Calculated maximum zone-centre phonon frequency without LO shift and Fermi velocity of 10 crystals of the CdI2 type are collected in the table. All values were obtained with PBEsol in VASP.

```
crystal  max. phonon at Γ, no LO shift (cm⁻¹)  mean Fermi velocity (×10⁵ m/s)
AuPd2                                     199                           2.824
Cu2Au                                     236                          10.445
VTe2                                      292                           3.164
Co2Ni                                     286                           3.350
SnTe2                                     147                           9.369
Ta2Nb                                     171                           3.925
HfTe2                                     183                           5.206
Cr2C                                      717                           3.787
MgAl2                                     282                          11.571
LiSi2                                     483                           5.651
```

Values of the Fermi velocity lie between 2.824 ×10⁵ m/s, for AuPd2, and 11.571 ×10⁵ m/s, for MgAl2. The Fermi velocity and the maximum zone-centre phonon frequency without LO shift show no clear relation in this set.